**Comparing surface energy and mean nearest-neighbour distance across films with (110) faces**

Below, the table shows the surface energy and mean nearest-neighbour distance of 15 films with (110) faces, as we calculate them with PET-OMat-S in UPET.

```
crystal         crystal structure    film  surface energy (J/m²)  mean nearest-neighbour distance (Å)
ZnTe(110)             zinc blende   8.6 Å                   0.23                               2.6274
TiVGe4(110)                  F222   4.2 Å                   0.93                               2.6000
CoNiPt2(110)                 Pmmm   8.7 Å                   1.70                               2.5978
Cs2Ni3Se4(110)               Fmmm  10.8 Å                   0.56                               2.5795
MnCoPd2(110)                 Pmmm   8.9 Å                   1.43                               2.5731
AlNi(110)               CsCl type  14.2 Å                   1.57                               2.4719
FeNi5(110)                   Pmmm   6.0 Å                   2.06                               2.4617
CoCu3(110)                   Pmmm   8.1 Å                   1.56                               2.4499
NiPtSiGe(110)                P4mm   4.8 Å                   0.66                               2.4435
NiPtSi2(110)                 P4mm   6.9 Å                   0.73                               2.3685
NiPtSi(110)                 I-4m2   7.8 Å                   1.48                               2.3617
AgGaS2(110)                 I-42d   6.0 Å                   0.35                               2.3035
NiS(110)                rock salt   9.9 Å                   0.58                               2.2673
WB(110)                  I4_1/amd   5.5 Å                   2.57                               2.0733
GdC2(110)                  I4/mmm   7.8 Å                   0.54                               1.7005
```

For this set of crystals, knowing the surface energy tells us little about the mean nearest-neighbour distance. The surface energy ranges from 0.23 J/m² for ZnTe(110) up to 2.57 J/m² for WB(110).